# Volume per atom and density for a set of crystals that contain titanium

Values: volume per atom and density of 14 crystals that contain titanium, obtained from PET-MAD-S 1.6 calculations run in UPET 0.3.1. The mean atomic mass is not a calculated result but follows from the formula.

```
crystal     structure  volume per atom (Å³)  mean atomic mass (u)  density (g/cm³)
TiW            P2_1/m                  16.2                115.85            11.86
Ba2HfTiSe6       Pmm2                  27.3                 97.48             5.93
TiTa3C4          Pmmm                  10.9                 79.85            12.19
Ti2Pd          I4/mmm                  16.0                 67.38             7.01
ZrTiPb2O6        Pmm2                  13.8                 64.95             7.83
Ti4Ge3C         P-43m                  21.0                 52.67             4.17
ZrHf2TiO8        Cmm2                  12.1                 52.01             7.15
Ti2GaC           R-3m                  13.6                 44.37             5.41
ZrTiSi4        P2_1/m                  15.4                 41.91             4.51
Sr2ZrTiO6      P4/mmm                  13.1                 41.03             5.19
TiNiSi2        P4/mmm                  12.5                 40.68             5.42
KLaTi2O6       P4/mmm                  11.9                 36.97             5.16
Ti8CN3           C222                  12.8                 36.41             4.74
TiZnO3            R3c                  10.3                 32.25             5.22
```

The density mostly rises with the mean atomic mass: a higher mean atomic mass tends to come with a higher density. Compare Ti4Ge3C and TiNiSi2: the mean atomic mass is 52.67 u against 40.68 u, so higher for Ti4Ge3C, but the density of Ti4Ge3C, 4.17 g/cm³, is lower than the 5.42 g/cm³ of TiNiSi2. The lower density of Ti4Ge3C comes from its larger volume per atom, 21.0 Å³ against 12.5 Å³ for TiNiSi2. This outweighs its heavier atoms. At the extremes of density stand TiTa3C4 with 12.19 g/cm³ and Ti4Ge3C with 4.17 g/cm³.